**Point defects in crystals that contain platinum: density of states near the Fermi level and change in volume per atom**

Included here are 14 point defects in crystals that contain platinum, each with its density of states near the Fermi level and change in volume per atom. The calculations were carried out in VASP 6.6.1 at the PBE level.

```
crystal	crystal structure	defect	DOS within 0.4 eV of the Fermi level (states/eV per atom)	change in volume (%)
Cu2Pt	Immm	20% Ni	0.5	-2.530
AgPt	WC type	12.5% Ni	0.6	-1.596
PtBi2	P31m	In-doped, cell of 27 atoms	0.4	-0.775
Pt2B	P6_3/mmc	6.25% Ir	0.5	-0.583
Pt4Ir	I4/m	6.25% Ga	1.3	-0.299
Pt2Ru3	I4/mmm	25% Pd, −0.8% biaxial strain in the (001) plane	1.1	-0.273
ZnPt	P4/mmm	6.25% Pd	0.2	-0.159
Al3Cu2PtIr2	Cmm2	Zn-doped, cell of 32 atoms	0.4	-0.046
LiMg2Pt	R-3m	25% Pd, +2% biaxial strain in the (111) plane	0.4	0.330
PdPtSi2	Cc	12.5% Ga	0.3	0.723
PtSb2	Pa-3	6.25% Bi	0.2	0.863
TaPt4MoSi6	Pm	As-doped, cell of 24 atoms	0.2	1.017
PdPt3Si2	C222	12.5% As	0.3	1.431
Ni3PtSi8	P4/mmm	Cu-doped, cell of 24 atoms	0.3	1.669
```

Cu-doped Ni3PtSi8 has the largest change in volume per atom of all entries, at 1.669 %. At the other end is Cu2Pt with 20% Ni, with −2.530 %. As a rule, though not without exception, a higher density of states near the Fermi level is accompanied by a smaller change in volume per atom in this set. The trend does not hold for Pt4Ir with 6.25% Ga and Cu2Pt with 20% Ni. Although Pt4Ir with 6.25% Ga has the higher density of states near the Fermi level of the two (1.3 states/eV per atom versus 0.5 states/eV per atom), its change in volume per atom of −0.299 % is larger than that of Cu2Pt with 20% Ni (−2.530 %).